# Table of gap between filled and empty levels and substitution energy for point defects in crystals that contain zirconium

Here you find calculated gap between filled and empty levels and substitution energy for 11 point defects in crystals that contain zirconium. The method is PBE, and the program is Quantum ESPRESSO.

| crystal | crystal structure | defect | gap between filled and empty levels (eV) | substitution energy (eV) |
|---|---|---|---|---|
| ZrHfGe2O8 | I-4 | Nb-doped, cell of 24 atoms | 0.11 | -2.0 |
| ZrTiPb2O6 | P4mm | In-doped, cell of 40 atoms | 0.22 | 1.0 |
| ZrMnO3 | R3c | In-doped, cell of 40 atoms | 0.20 | 1.8 |
| ZrHfO4 | P2_1 | Y-doped, cell of 24 atoms | 0.00 | 2.3 |
| Zr2HfTiO8 | I-42m | V-doped, cell of 48 atoms | 0.14 | 2.4 |
| ZrHf2TiO8 | I-42m | Sc-doped, cell of 48 atoms | 0.00 | 2.6 |
| Zr3GeO8 | I-42m | Nb-doped, cell of 24 atoms | 0.05 | 3.2 |
| Ba3Zr2HfO9 | P4/mmm | K-doped, cell of 30 atoms | 0.00 | 4.1 |
| ZrO2 | Ccce | N-doped, −3.6% biaxial strain in the (110) plane, cell of 24 atoms | 0.34 | 5.5 |
| Ba2ZrTiO6 | P4mm | N-doped, cell of 40 atoms | 0.00 | 5.6 |
| Zr2TiSiO8 | I-4m2 | Bi-doped, cell of 48 atoms | 0.46 | 8.2 |

The substitution energy does not tell you much about the gap between filled and empty levels here. We see no clear trend. Group the crystals by whether they contain hafnium. The 5 that do have a mean gap between filled and empty levels of 0.05 eV. Those that do not have a mean of 0.21 eV. Compare N-doped ZrO2 and N-doped Ba2ZrTiO6. The substitution energy is nearly equal (5.5 eV and 5.6 eV). The gap between filled and empty levels, however, is 0.34 eV and 0.00 eV.

Defect energies here refer to the pure elements as the source and sink of atoms. The defects are neutral.